Here are calculated electron affinity and surface energy for 9 films with (100) faces. The calculations were done with r2SCAN in the unnamed code.

| crystal | crystal structure | film | electron affinity (eV) | surface energy (J/m²) |
|---|---|---|---|---|
| HfO2(100) | P4_2/nmc | 8.8 Å | 1.6 | 1.717 |
| KAuS(100) | Cmcm | 12.5 Å | 2.2 | 0.230 |
| ThSO(100) | P4/nmm | 7.9 Å | 2.6 | 1.108 |
| Zn2CdTe3(100) | I-4m2 | 4.4 Å | 3.1 | 0.244 |
| SrB2C2(100) | I4/mcm | 10.8 Å | 3.1 | 1.896 |
| HfGeSe(100) | P4/nmm | 7.4 Å | 4.5 | 1.239 |
| TiO2(100) | C2/m | 17.3 Å | 4.6 | 0.924 |
| AlBP2(100) | C2/m | 5.9 Å | 4.8 | 0.717 |
| SnO2(100) | rutile | 14.5 Å | 6.3 | 1.462 |

Of all entries, SrB2C2(100) has the highest surface energy, at 1.896 J/m², and KAuS(100) has the lowest, at 0.230 J/m². Surface energy does not follow electron affinity in any obvious way in these data.